### Computed density and mean nearest-neighbour distance for crystals that contain nitrogen

Using r2SCAN in VASP, we calculated the density and mean nearest-neighbour distance of 8 crystals that contain nitrogen, and the results are listed below. Unlike the other columns, the mean atomic mass comes straight from the formula rather than from the calculations.

```
crystal    structure  density (g/cm³)  mean nearest-neighbour distance (Å)  mean atomic mass (u)
W3P2N          P-62c            13.16                                 2.37                 104.6
ZrHf6N7         C2/m            12.92                                 2.24                  90.0
Sr2IN           R-3m             4.84                                 2.87                  79.0
Ba2VAsN4        P4mm             5.97                                 2.12                  57.1
Al2InAs2N      I-4m2             4.82                                 2.26                  55.4
CdGe2SnN4         Cm             6.58                                 1.93                  54.1
AlGa4InN6       P3m1             5.86                                 1.95                  42.1
AlB2N3            Cc             2.81                                 1.51                  15.1
```

Of all entries, Sr2IN has the largest mean nearest-neighbour distance at 2.87 Å, and AlB2N3 has the smallest mean nearest-neighbour distance at 1.51 Å. There is a general tendency for the mean nearest-neighbour distance to be larger in crystals whose mean atomic mass is higher. Counterexample: W3P2N, mean atomic mass 104.6 u, mean nearest-neighbour distance 2.37 Å, against Sr2IN, mean atomic mass 79.0 u, mean nearest-neighbour distance 2.87 Å. The mean atomic mass is higher for W3P2N, the mean nearest-neighbour distance smaller.